This table covers 11 films with (100) faces that contain oxygen. The surface energy and mean nearest-neighbour distance shown for each were computed with CHGNet 0.3.0, and the runs were done in the chgnet package.

```
crystal        crystal structure    film  surface energy (J/m²)  mean nearest-neighbour distance (Å)
ZrHfO4(100)                 Cmmm   3.4 Å                  1.637                                2.072
SnO2(100)                 rutile   9.7 Å                  0.937                                2.059
IrWO4(100)                  Cmmm   6.5 Å                  0.866                                1.987
BaLaGaO4(100)               I4mm   6.0 Å                  0.826                                2.087
HfO2(100)               P4_2/nmc   7.1 Å                  0.762                                2.021
ZrO2(100)               P4_2/nmc   7.2 Å                  0.711                                2.045
TiRuO4(100)                 Cmmm   9.7 Å                  0.630                                1.940
TiNbO4(100)                 Cmmm   9.9 Å                  0.580                                1.951
ZrTiO4(100)                I-4m2   3.9 Å                  0.532                                1.924
SnSiO4(100)               Pmn2_1   5.9 Å                  0.427                                1.774
Li2VAlO4(100)               Pmmn  10.1 Å                  0.395                                1.874
```

The surface energy is highest for ZrHfO4(100), with 1.637 J/m², and lowest for Li2VAlO4(100), with 0.395 J/m². There is a tendency for the mean nearest-neighbour distance and the surface energy to rise together, so a larger mean nearest-neighbour distance usually comes with a higher surface energy. Compare BaLaGaO4(100) and SnO2(100). The mean nearest-neighbour distance is larger for BaLaGaO4(100) (2.087 Å against 2.059 Å), but the surface energy of BaLaGaO4(100) is lower (0.826 J/m² against 0.937 J/m²), contrary to the trend. A second exception is ZrO2(100) against IrWO4(100): ZrO2(100) has the larger mean nearest-neighbour distance (2.045 Å against 1.987 Å), yet its surface energy of 0.711 J/m² is lower than the 0.866 J/m² of IrWO4(100).